The table below lists the transverse speed of sound and lattice parameter a of 8 crystals of space group Pmn2_1, all calculated with CHGNet 0.3.0 in the chgnet package.

| crystal | transverse speed of sound (km/s) | a (Å) |
|---|---|---|
| TiWO5 | 2.8 | 3.87 |
| VWO5 | 2.4 | 3.88 |
| MnNF | 2.7 | 2.88 |
| HfGeO4 | 3.2 | 3.08 |
| HfVO4 | 2.2 | 3.91 |
| ZrGeO4 | 3.7 | 3.10 |
| InAlN2 | 3.1 | 3.32 |
| GaInN2 | 2.6 | 3.37 |

As a broad tendency, the crystals with the larger lattice parameter a are those with the lower transverse speed of sound, but the tendency admits exceptions. Exceptions exist, and ZrGeO4 and MnNF provide one. Although ZrGeO4 has the larger lattice parameter a of the two, 3.10 Å against 2.88 Å, its transverse speed of sound of 3.7 km/s is higher than that of MnNF, 2.7 km/s. The highest transverse speed of sound in the table belongs to ZrGeO4 (3.7 km/s), the lowest to HfVO4 (2.2 km/s).